This table holds calculated transverse speed of sound and bulk modulus for 11 crystals that contain magnesium. The method is SevenNet-l3i5, the program SevenNet 0.13.0.

```
crystal             transverse speed of sound (km/s)  bulk modulus (GPa)
Mg3Cu2O5 (I4/mmm)                               3.76                 163
MgCdO2 (P4/nmm)                                 3.10                 135
Mg2MnZnO4 (P4mm)                                3.72                 134
Mg3ZnGe4O12 (C2)                                3.62                 110
MgZn2Cd2HgO6 (Cm)                               1.98                 102
Mg4Ta2O9 (P3)                                   2.62                  78
Mg2Zn3TeSe4 (R3m)                               2.02                  47
MgHg3Se2S2 (R3m)                                1.50                  45
LiMg2Au (P-3m1)                                 1.25                  44
MgCd2Hg3Se6 (P3m1)                              1.49                  43
SrMg2Bi2 (P-3m1)                                1.44                  32
```

- The bulk modulus is highest for Mg3Cu2O5 and lowest for SrMg2Bi2, at 163 GPa and 32 GPa.
- A higher transverse speed of sound tends to go with a higher bulk modulus.
- Against this tendency, Mg2MnZnO4 has a higher transverse speed of sound than MgCdO2 (3.72 km/s against 3.10 km/s) and yet a lower bulk modulus (134 GPa against 135 GPa).
- Averaged over the 6 crystals that contain oxygen, the bulk modulus is 120 GPa, against 42 GPa for the others.